Data: change in volume per atom and maximum gap near the Fermi level of 13 sodium-doped crystals, each value calculated in VASP 6.6.1 with r2SCAN.

```
crystal      crystal structure                      defect  change in volume (%)  max. gap near the Fermi level (eV)
K2PdCl4                 P4/mmm  Na-doped, cell of 28 atoms                -2.295                                2.32
RbH                  rock salt  Na-doped, cell of 54 atoms                -1.822                                3.32
Pb6Te5Se                 P-3m1  Na-doped, cell of 36 atoms                -0.968                                1.11
Ag3SO4F                  P-43m  Na-doped, cell of 36 atoms                -0.792                                1.28
KBrO3                      R3m  Na-doped, cell of 35 atoms                -0.580                                4.04
BaSr7Ti8O24              Pm-3m  Na-doped, cell of 40 atoms                -0.409                                2.31
CaCd2P2                  P-3m1  Na-doped, cell of 30 atoms                -0.046                                1.36
Ca2Nb2O7                 Fd-3m  Na-doped, cell of 44 atoms                -0.001                                2.06
K2TaNbO6                 Fm-3m  Na-doped, cell of 40 atoms                 0.029                                2.38
CdAs2                   I4_122  Na-doped, cell of 24 atoms                 1.613                                0.77
Si2N2O                  Cmc2_1  Na-doped, cell of 30 atoms                 1.615                                3.89
LiNbO2                P6_3/mmc  Na-doped, cell of 32 atoms                 2.173                                1.84
HfSiO4                I4_1/amd  Na-doped, cell of 36 atoms                 2.268                                4.63
```

The change in volume per atom does not follow the maximum gap near the Fermi level in any evident way in this table. With maximum gap near the Fermi level values of 2.32 eV and 2.31 eV, Na-doped K2PdCl4 and Na-doped BaSr7Ti8O24 are nearly alike in this respect, yet their change in volume per atom is -2.295 % and -0.409 %, respectively.